Table: mean nearest-neighbour distance and transverse speed of sound of crystals that contain osmium

Here are mean nearest-neighbour distance and transverse speed of sound for 14 crystals that contain osmium. None of these are measured. They were calculated with PET-OMAD-S in UPET.

```
crystal	structure	mean nearest-neighbour distance (Å)	transverse speed of sound (km/s)
OsP4	P2_1/c	2.217	3.8
In3Os	P4_2/mnm	2.664	2.4
ZrOs2	P6_3/mmc	2.696	2.2
Al4Co3Os	Im-3m	2.491	3.9
LuOs2Si2	I4/mmm	2.526	2.3
OsO3	ReO3 type	1.864	4.1
OsAs2	Pnnm	2.443	3.1
Al2NiOs	P4/mmm	2.544	3.3
YOs2Si2	I4/mmm	2.535	2.7
Al2RuOs	P4/mmm	2.584	3.1
LaOs2Si2	I4/mmm	2.560	2.7
TiOs	CsCl type	2.651	2.9
OsRe7	P-6m2	2.720	2.6
Al4Ru3Os	Im-3m	2.580	3.3
```

As a rule, a larger mean nearest-neighbour distance comes with a lower transverse speed of sound. The rule is not strict. Al2RuOs and LuOs2Si2 are one exception. The mean nearest-neighbour distance of Al2RuOs is larger (2.584 Å against 2.526 Å). But its transverse speed of sound is higher (3.1 km/s against 2.3 km/s). Consider the 3 crystals that contain silicon. On average their transverse speed of sound is 2.6 km/s. The remaining crystals average 3.2 km/s.